The table lists the Young's modulus, maximum zone-centre phonon frequency without LO shift, elastic constant C44 and elastic constant C12 of 18 crystals that contain indium. I calculated all values with MACE-MPA-0 in MACE.

| crystal | structure | Young's modulus (GPa) | max. phonon at Γ, no LO shift (cm⁻¹) | C44 (GPa) | C12 (GPa) |
|---|---|---|---|---|---|
| InAuSb2 | P-4m2 | 21 | 155.3 | 11.72 | 26 |
| InAu2Sn2Sb | P-4m2 | 22 | 128.0 | 2.41 | 64 |
| In2Au2SnSb | P-4m2 | 25 | 125.8 | 3.65 | 57 |
| Ga4In2Au3 | P-3m1 | 37 | 143.1 | 11.26 | 52 |
| In7Au4Sn | P-43m | 46 | 131.3 | 15.77 | 42 |
| In6SbAs5 | P3m1 | 50 | 209.2 | 16.32 | 36 |
| In4As3P | I-42m | 61 | 296.4 | 33.35 | 49 |
| In3As2P | I-4m2 | 61 | 293.3 | 33.07 | 30 |
| AlInSbP | P-4m2 | 67 | 349.0 | 34.80 | 29 |
| In2Ni | I4/mcm | 90 | 190.3 | 27.75 | 66 |
| ScAl2InS6 | R3 | 90 | 331.9 | 32.04 | 69 |
| In2AgAuO4 | P-6m2 | 91 | 558.3 | 19.56 | 60 |
| Lu2In3Co | P6_3/mmc | 99 | 224.2 | 43.48 | 56 |
| In2Ni3Au | P-3m1 | 101 | 178.8 | 31.65 | 111 |
| InCu6Sn | P4/mmm | 105 | 189.1 | 49.49 | 93 |
| Sc2AlInO6 | P-6m2 | 168 | 736.6 | 82.87 | 155 |
| Ba2TaInO6 | P4/mmm | 200 | 728.8 | 72.28 | 83 |
| Y3In2N5 | R-3m | 203 | 499.1 | 69.11 | 95 |

The maximum zone-centre phonon frequency without LO shift is highest for Sc2AlInO6 (736.6 cm⁻¹) and lowest for In2Au2SnSb (125.8 cm⁻¹). Crystals with a higher maximum zone-centre phonon frequency without LO shift mostly have a higher elastic constant C44 as well. In2AgAuO4 does not follow this: its maximum zone-centre phonon frequency without LO shift is higher than that of InCu6Sn (558.3 cm⁻¹ against 189.1 cm⁻¹), yet its elastic constant C44 is lower (19.56 GPa against 49.49 GPa). I split the table into the 3 crystals that contain oxygen and the others. The mean maximum zone-centre phonon frequency without LO shift is 674.6 cm⁻¹ in the first group and 229.7 cm⁻¹ in the second.